# Elastic constant C13, minimum direct gap, lattice parameter a and formation energy of crystals of space group R3m

For 9 crystals of space group R3m, we calculated the elastic constant C13, minimum direct gap, lattice parameter a and formation energy with PBEsol+D3(BJ) in SIESTA, and the results are collected in the table below.

| crystal | C13 (GPa) | minimum direct gap (eV) | a (Å) | formation energy (eV/atom) |
|---|---|---|---|---|
| Al2SeS | 14.16 | 2.39 | 3.6148 | −0.7741 |
| GaInSe2 | 18.22 | 0.31 | 3.8606 | −0.4819 |
| GaInS2 | 18.62 | 0.99 | 3.6834 | −0.6863 |
| In2SeS | 20.25 | 0.47 | 3.9241 | −0.5382 |
| Al2SbAs | 35.22 | 0.59 | 4.1660 | −0.1759 |
| Mg4CdTeS4 | 39.82 | 0.74 | 4.1139 | −1.2031 |
| ZnAlAsSe | 40.38 | 1.68 | 3.9920 | −0.4479 |
| MgCd3Se2S2 | 45.24 | 1.01 | 4.1578 | −0.7644 |
| AlHgAsSe | 47.52 | 0.49 | 4.1071 | −0.3187 |

There is a clear tendency for the elastic constant C13 to be higher in crystals whose lattice parameter a is larger. For Al2SbAs and AlHgAsSe, the trend does not hold: the lattice parameter a is 4.1660 Å for Al2SbAs and 4.1071 Å for AlHgAsSe, whereas the elastic constant C13 is 35.22 GPa and 47.52 GPa, respectively, so the elastic constant C13 of Al2SbAs is lower. Separating the 3 crystals that contain indium from the rest gives mean elastic constants C13 of 19.03 GPa and 37.06 GPa, respectively.